The volume per atom and density in this table rest on calculations with revPBE in VASP and cover 17 crystals with the rock-salt structure. The formula gives the mean atomic mass directly. It is not an outcome of the calculations.

| crystal | volume per atom (Å³) | mean atomic mass (u) | density (g/cm³) |
|---|---|---|---|
| SnAs | 24.94 | 97 | 6.45 |
| ZrS | 18.11 | 62 | 5.65 |
| InTe | 32.05 | 121 | 6.28 |
| FeO | 10.22 | 36 | 5.84 |
| AlCl | 29.61 | 31 | 1.75 |
| LiCl | 18.05 | 21 | 1.95 |
| BiTe | 35.18 | 168 | 7.94 |
| EuS | 25.75 | 92 | 5.93 |
| CoO | 9.79 | 37 | 6.36 |
| NiO | 9.63 | 37 | 6.44 |
| CdSe | 24.39 | 96 | 6.51 |
| MnO | 11.42 | 35 | 5.16 |
| BaTe | 45.97 | 132 | 4.79 |
| PbS | 27.81 | 120 | 7.14 |
| HgTe | 29.90 | 164 | 9.11 |
| ZrN | 12.27 | 53 | 7.12 |
| TaN | 10.90 | 97 | 14.85 |

The table shows a tendency for the volume per atom to be larger when the mean atomic mass is higher. TaN runs against this trend. Its mean atomic mass is higher than that of AlCl (97 u against 31 u), yet its volume per atom is smaller (10.90 Å³ against 29.61 Å³). The 4 crystals that contain tellurium have a mean volume per atom of 35.77 Å³, the others a mean of 17.91 Å³. BaTe shows the largest volume per atom in the table, at 45.97 Å³, while NiO shows the smallest volume per atom, at 9.63 Å³.